Collected here are the minimum direct gap, volume per atom and effective hole mass of 6 crystals that contain lead. None of the values is taken from experiment, since each was obtained in a PBEsol calculation with Quantum ESPRESSO 7.5.

\begin{tabular}{lrrrr}
\hline
crystal & structure & minimum direct gap (eV) & volume per atom (Å³) & hole mass (mₑ) \\
\hline
Zn3HgPbS5 & R3m & 1.024 & 22.7 & 0.61 \\
CsPbHCO3 & P-6m2 & 1.141 & 17.5 & 0.16 \\
Ti2SnPb3O9 & P4mm & 2.104 & 13.0 & 0.58 \\
Si5PbN8 & I-4 & 2.356 & 10.7 & 1.23 \\
Ba3Ta2PbO9 & P-3m1 & 2.646 & 15.6 & 0.56 \\
SnPbB2O6 & R-3 & 3.856 & 12.1 & 1.83 \\
\hline
\end{tabular}

The calculated volume per atom reaches its largest value for Zn3HgPbS5, namely 22.7 Å³, and its smallest for Si5PbN8, namely 10.7 Å³. Crystals with a larger volume per atom tend to have a smaller minimum direct gap, although the trend is not strict. One pair that departs from this trend is Ba3Ta2PbO9 and Ti2SnPb3O9. Although the volume per atom of Ba3Ta2PbO9 is larger (15.6 Å³ compared with 13.0 Å³), its minimum direct gap of 2.646 eV is larger than the 2.104 eV found for Ti2SnPb3O9.